## Table of density and volume per atom: crystals of two elements

This table holds calculated density and volume per atom for 9 crystals of two elements. The calculations were done in VASP 6.6.1 at the PBE level. One column, the mean atomic mass, comes from the formula rather than from the calculations.

```
crystal     structure  density (g/cm³)  mean atomic mass (u)  volume per atom (Å³)
MoSi7            C222              3.9                    37                  15.5
Si2Ge            Cmcm              4.1                    43                  17.4
PdB6             Pm-3              4.8                    24                   8.5
ZnS            P4/mmm              5.0                    49                  16.3
BiO4            Im-3m              6.8                    55                  13.4
NiO              R-3m              6.8                    37                   9.1
Zr3W             Cmmm              8.7                   114                  21.8
CoAu      zinc blende              9.5                   128                  22.3
W2Se     antifluorite             14.1                   149                  17.6
```

The largest volume per atom in the table belongs to CoAu, at 22.3 Å³. The smallest belongs to PdB6, at 8.5 Å³. On the whole, a larger volume per atom goes together with a higher mean atomic mass in this table. The tendency does not hold for Si2Ge and BiO4. With 17.4 Å³ against 13.4 Å³, Si2Ge has the larger volume per atom, but with 43 u against 55 u, its mean atomic mass is lower. Si2Ge and W2Se have nearly the same volume per atom (17.4 Å³ and 17.6 Å³) but clearly different mean atomic mass (43 u and 149 u).